# Exercise: comparing minimum direct gap and effective electron mass across crystals that contain boron

We start from a table of 7 crystals that contain boron. The columns give the minimum direct gap and effective electron mass, which were obtained from BLYP calculations run in SIESTA 5.4.2. All crystal structures were first relaxed with PBE, and the calculations were then done on those structures. Note the difference in kind here: the mean atomic mass comes from the formula alone, not from the calculations.

\begin{tabular}{lrrrr}
\hline
crystal & structure & minimum direct gap (eV) & electron mass (mₑ) & mean atomic mass (u) \\
\hline
Al3B5N8 & C2 & 2.995 & 1.06 & 15.4 \\
AlBO3 & R-3c & 6.139 & 0.88 & 17.2 \\
Sc3B5N8 & C2 & 2.747 & 1.06 & 18.8 \\
ScBO3 & R-3c & 4.151 & 1.57 & 20.8 \\
GaBO3 & R-3c & 3.690 & 0.55 & 25.7 \\
In3B5N8 & C2 & 2.280 & 0.41 & 31.9 \\
ScIn2BN4 & Pm & 1.103 & 0.20 & 42.7 \\
\hline
\end{tabular}

- Comparing the columns, crystals with a higher mean atomic mass mostly have a smaller effective electron mass.
- A departure from this is found for ScBO3 and AlBO3. Although the mean atomic mass of ScBO3 is higher (20.8 u versus 17.2 u), its effective electron mass is larger (1.57 mₑ versus 0.88 mₑ).
- Reading down the effective electron mass column, ScBO3 has the largest value at 1.57 mₑ, and ScIn2BN4 has the smallest at 0.20 mₑ.